**Results for crystals that contain aluminium: density and mean nearest-neighbour distance**

For 6 crystals that contain aluminium, the following table gives the density and mean nearest-neighbour distance as calculated with vdW-DF-cx in SIESTA 5.4.2. The column for mean atomic mass comes from the formula alone and not from the calculations.

| crystal | structure | mean atomic mass (u) | density (g/cm³) | mean nearest-neighbour distance (Å) |
|---|---|---|---|---|
| AlIn2Sb3 | C222_1 | 103.65 | 5.1 | 2.74 |
| AlCuS2 | I-42d | 38.66 | 3.4 | 2.29 |
| GaAlSb2 | R3m | 85.06 | 4.7 | 2.61 |
| AlF3 | ReO3 type | 20.99 | 2.9 | 1.82 |
| AlBSb2 | P-4m2 | 70.33 | 4.9 | 2.44 |
| GaAlSb2 | P-4m2 | 85.06 | 4.8 | 2.68 |

The mean nearest-neighbour distance is largest for AlIn2Sb3, at 2.74 Å, and smallest for AlF3, at 1.82 Å. The mean nearest-neighbour distance and the mean atomic mass largely go together: a larger mean nearest-neighbour distance usually comes with a higher mean atomic mass.